## Computed volume per atom and density for crystals of three elements

SevenNet-l3i5 calculations performed in SevenNet provide the volume per atom and density of the 15 crystals of three elements collected here. No calculation is needed for the mean atomic mass, which follows from the composition given by the formula.

```
crystal,structure,mean atomic mass (u),volume per atom (Å³),density (g/cm³)
Co3Cu3Sn2,R-3m,75.61,13.6,9.257
CuAuSn2,P3m1,124.48,21.5,9.615
NbCrP,Pnma,58.63,13.7,7.094
ZrRuN2,P-3m1,55.08,11.7,7.829
ZnFe5O8,F-43m,33.76,11.3,4.958
Mg2TiO4,I-42d,22.92,13.0,2.920
LaGaO3,Imma,51.33,12.2,7.004
Pd5PtSn8,P2/m,119.78,21.8,9.124
TiFeB2,Pmn2_1,31.33,9.3,5.578
Mg3CdF8,Pmmm,28.11,12.6,3.701
SmAlGe,I4_1md,83.32,21.9,6.315
Al2Co3Ir3,P-6m2,100.93,13.0,12.874
NaTaN2,R-3m,57.99,12.2,7.905
Al2NiRh,P4/mmm,53.89,13.0,6.878
InAgAu2,P-6m2,154.16,19.5,13.117
```

Mean atomic mass and volume per atom are positively correlated in this set: crystals whose mean atomic mass is higher mostly have a larger volume per atom. One exception concerns ZrRuN2 and Mg2TiO4. The mean atomic mass is higher for ZrRuN2 (55.08 u) than for Mg2TiO4 (22.92 u), whereas the volume per atom is smaller for ZrRuN2 (11.7 Å³) than for Mg2TiO4 (13.0 Å³). For the crystals that contain tin, 3 in number, the volume per atom averages 19.0 Å³. The others average 13.6 Å³.